Crystals of space group Cmcm: band gap, volume per atom and density

Calculations with r2SCAN+D3(BJ)-ATM in the unnamed code gave the band gap, volume per atom and density listed here. The table holds 11 crystals of space group Cmcm.

```
crystal   band gap (eV)  volume per atom (Å³)  density (g/cm³)
VPO4               0.60                10.656            3.790
TaPO4              0.00                10.865            7.028
NbPO4              0.00                10.936            4.754
AsPO4              1.63                12.008            3.916
Al2Cu              0.00                14.046            4.631
CaPdS2O            0.00                17.233            4.367
SrPdS2O            0.00                18.436            4.939
BaPdS2O            0.00                20.016            5.374
NaY2CuS4           1.15                21.265            3.832
KY2CuS4            1.16                22.409            3.786
TaSe5              0.00                24.976            6.380
```

There is no clear link between volume per atom and band gap in these data.

These results say nothing about whether each crystal can be made. Some of them exist only on paper.